This page collects calculated Young's modulus and minimum optical phonon frequency for 10 crystals of three elements. The calculations used PBE+D3(BJ) as implemented in the unnamed code.

```
crystal          Young's modulus (GPa)  min. optical phonon at Γ (cm⁻¹)
Au2IBr (Amm2)                       24                             45.4
ReMoS4 (Pmmn)                      100                             33.4
HfPt3Te8 (C2/m)                     61                            −49.8
TiSiS4 (P-4m2)                      42                             42.6
MgCdI4 (C2/m)                       24                             46.6
TiMoS4 (P-6m2)                      78                             32.2
TiPtS4 (P2/m)                       71                           −202.8
Hf2CS2 (I4/mmm)                    100                             50.4
CaCdI4 (P2/m)                       20                             41.5
Ga4Se3S (P3m1)                      48                             19.4
```

Averaged over the 3 crystals that contain iodine, the Young's modulus is 23 GPa. For the rest it is 71 GPa. Knowing the Young's modulus of a crystal in this table says little about its minimum optical phonon frequency.

The table lists imaginary phonon frequencies as negative numbers. Where one appears, the structure is not stable in this form.